### Calculated density and Fermi velocity for crystals of space group P4mm that contain copper

What follows is a table of 8 crystals of space group P4mm that contain copper, each given with its density and Fermi velocity. None of these figures was measured: they come from calculations with PBE, carried out in the unnamed plane-wave code.

```
crystal,density (g/cm³),mean Fermi velocity (×10⁵ m/s)
TaAlCu2,9.8,5.700
Co2CuPd,9.6,3.307
HfAlCu2,9.1,4.610
CuBiO2,8.4,4.989
InCuO2,6.6,4.815
Co2CuAg,9.3,3.672
Ti2CuAg,7.0,3.761
TiAlCu2,6.0,3.612
```

Of all the entries, TaAlCu2 shows the highest density and TiAlCu2 the lowest: 9.8 g/cm³ against 6.0 g/cm³. In this table, the Fermi velocity and the density show no clear relation to each other. Although their Fermi velocities are almost equal (3.672 ×10⁵ m/s for Co2CuAg, 3.612 ×10⁵ m/s for TiAlCu2), the two differ markedly in density, at 9.3 g/cm³ and 6.0 g/cm³.